Crystals of space group Cmmm, computed minimum optical phonon frequency, maximum zone-centre phonon frequency without LO shift and density

The table lists minimum optical phonon frequency, maximum zone-centre phonon frequency without LO shift and density for 12 crystals of space group Cmmm. All values were calculated with PET-OMAD-S in UPET.

| crystal | min. optical phonon at Γ (cm⁻¹) | max. phonon at Γ, no LO shift (cm⁻¹) | density (g/cm³) |
|---|---|---|---|
| VSi | 20.33 | 419.2 | 5.2 |
| NbMo3N4 | -321.62 | 574.3 | 9.1 |
| Hf4C3N | 118.39 | 683.2 | 13.2 |
| ZrTiSi2 | -63.37 | 357.9 | 5.1 |
| HfNb5N6 | -215.65 | 623.2 | 9.4 |
| Ti4Al3In | 143.52 | 309.6 | 4.9 |
| MgW | 103.57 | 287.3 | 10.4 |
| HfWS4 | 51.55 | 449.4 | 6.8 |
| WMo3 | 102.49 | 250.5 | 12.7 |
| W3H8 | -910.01 | 2372.9 | 10.4 |
| Cr2MoO9 | -525.78 | 828.2 | 3.6 |
| Al3Cu | 83.51 | 392.1 | 4.1 |

The maximum zone-centre phonon frequency without LO shift is highest for W3H8 (2372.9 cm⁻¹) and lowest for WMo3 (250.5 cm⁻¹). Where the maximum zone-centre phonon frequency without LO shift is higher, the minimum optical phonon frequency is mostly lower. Compare Hf4C3N and ZrTiSi2. For Hf4C3N, the maximum zone-centre phonon frequency without LO shift is 683.2 cm⁻¹, for ZrTiSi2 it is 357.9 cm⁻¹. So the maximum zone-centre phonon frequency without LO shift of Hf4C3N is higher. But the minimum optical phonon frequency of Hf4C3N, 118.39 cm⁻¹, is higher than that of ZrTiSi2, -63.37 cm⁻¹.

Phonon frequencies are listed in the table. A negative value marks an imaginary frequency. An imaginary frequency means that the structure is not stable in this form.